The table below lists the minimum direct gaps of 18 crystals of two elements, calculated at the PBE level with SIESTA 5.4.2. Structural relaxation preceded these calculations and was done with PBEsol. Unlike the other columns, the mean atomic mass was obtained from the formula rather than from the calculations.

```
crystal   structure  minimum direct gap (eV)  mean atomic mass (u)
Si3N4          P31c                      4.7                    20
HfO2       I4_1/amd                      4.7                    70
HfO2         Pca2_1                      4.6                    70
Si3N4         I-43d                      4.2                    20
SnF2     P2_12_12_1                      3.8                    52
MgTe       wurtzite                      2.7                    76
InCl2          Pnna                      2.6                    62
GeO2         rutile                      1.4                    35
Au2O3          Fdd2                      1.1                    88
In2Se3         P6_1                      1.1                    93
ZnSe2          Pa-3                      1.1                    74
HfSe2        P2_1/c                      0.9                   112
PdF4         I4_1md                      0.7                    36
ZrC             R3m                      0.7                    52
Si3Ge2         C2/m                      0.7                    46
GeTe            R3m                      0.4                   100
Si7Sn            Cm                      0.4                    39
Sn3N4        P6_3/m                      0.2                    59
```

The data do not reveal a clear dependence of the minimum direct gap on the mean atomic mass. Averaged over the 3 crystals that contain hafnium, the minimum direct gap is 3.4 eV, compared with 1.7 eV for the others.